Table of Young's modulus, minimum optical phonon frequency, elastic constant C12 and elastic constant C33 for crystals of space group I-4m2

For 13 crystals of space group I-4m2, we calculated the Young's modulus, minimum optical phonon frequency, elastic constant C12 and elastic constant C33 with PET-OMat-S, using UPET. The results are collected in the table below.

```
crystal	Young's modulus (GPa)	min. optical phonon at Γ (cm⁻¹)	C12 (GPa)	C33 (GPa)
CrMoC	321	112.07	102	252.2
In5SbAs4	60	36.82	20	65.6
TiSi4C5	247	145.34	29	340.1
Ge2Sn3C	80	46.55	33	82.2
In2BSb2As	64	43.05	35	84.5
FeCoNi2	222	195.99	137	234.6
Si2GeC3	386	232.57	19	346.4
AlB2AsP2	199	158.73	37	236.6
NiCu2Ag	119	130.02	129	174.7
Al2InAs2P	89	64.47	27	93.8
NbGaCu4O8	87	89.13	99	38.1
Si7Ge3	135	76.97	23	133.6
Ni3Pt3Si2Ge	134	61.72	159	203.5
```

The Young's modulus and the minimum optical phonon frequency broadly follow each other in this table: where one is higher, the other is mostly higher. An example that does not fit is CrMoC, whose Young's modulus (321 GPa) is higher than that of AlB2AsP2 (199 GPa), although its minimum optical phonon frequency (112.07 cm⁻¹) is lower than that of AlB2AsP2 (158.73 cm⁻¹). Averaged over the 3 crystals that contain indium, the minimum optical phonon frequency is 48.11 cm⁻¹. For the rest it is 124.91 cm⁻¹.